Results for crystals that contain selenium (minimum direct gap, effective hole mass and volume per atom)

What follows are calculated minimum direct gap, effective hole mass and volume per atom for 13 crystals that contain selenium. I did the calculations in VASP 6.6.1 at the r2SCAN level.

| crystal | structure | minimum direct gap (eV) | hole mass (mₑ) | volume per atom (Å³) |
|---|---|---|---|---|
| Mg8Te7Se | Pmm2 | 2.82 | 0.48 | 32.677 |
| KYSe2 | R-3m | 3.18 | 0.48 | 29.068 |
| ZrCdCu2Se4 | I-42m | 1.09 | 1.23 | 24.558 |
| MgZnTeSe | P3m1 | 1.00 | 0.44 | 27.778 |
| Al4SeC2S | I-4 | 1.87 | 0.46 | 15.790 |
| Ba5TeSe4 | I4/m | 2.34 | 0.52 | 38.172 |
| Ba2YInSe5 | Cmc2_1 | 1.62 | 0.57 | 30.394 |
| CdSe3C | R-3c | 0.97 | 0.74 | 23.605 |
| Mg3TeSeS | P3m1 | 2.11 | 0.54 | 27.227 |
| MgZn2SeS2 | P3m1 | 2.27 | 0.41 | 21.597 |
| Zn4CdTe4Se | R3m | 0.81 | 0.31 | 28.629 |
| Mg3Zn2CdSe6 | P3m1 | 1.83 | 0.51 | 25.442 |
| Cd4TeSe2S | Pm | 0.73 | 0.27 | 29.451 |

Ba5TeSe4 comes out on top in volume per atom at 38.172 Å³, while Al4SeC2S sits at the bottom with 15.790 Å³. There is no pattern I can make out linking minimum direct gap to volume per atom for these crystals. For the 6 crystals that contain tellurium I get a mean volume per atom of 30.656 Å³, against 24.351 Å³ for all the others.